Density and volume per atom for a set of crystals of space group P-6m2

For 8 crystals of space group P-6m2, the table gives the density and volume per atom as calculated with PBEsol. The calculations were run in VASP. The mean atomic mass is given by the formula alone, so it is not a calculated result.

\begin{tabular}{lrrr}
\hline
crystal & density (g/cm³) & volume per atom (Å³) & mean atomic mass (u) \\
\hline
ZrMoC2 & 7.8 & 11.2 & 52.80 \\
Zn3InAs2P & 5.7 & 20.5 & 70.25 \\
Mg3ZnO4 & 3.8 & 11.1 & 25.29 \\
InAsS2 & 4.8 & 21.9 & 63.47 \\
RbIn6Ag4 & 7.7 & 23.5 & 109.62 \\
Al2AgSn2Sb & 6.6 & 22.0 & 86.84 \\
Be4CuAs3 & 4.7 & 14.3 & 40.55 \\
Sc4AgPb & 6.3 & 21.9 & 82.48 \\
\hline
\end{tabular}

Looking down the columns, the crystals with the larger volume per atom usually also have the higher mean atomic mass. InAsS2 and Zn3InAs2P go against this. The volume per atom of InAsS2 is larger (21.9 Å³ against 20.5 Å³), but its mean atomic mass is lower than that of Zn3InAs2P (63.47 u against 70.25 u). Taking the 3 crystals that contain silver on their own, their volume per atom averages 22.5 Å³, against 15.8 Å³ for the rest.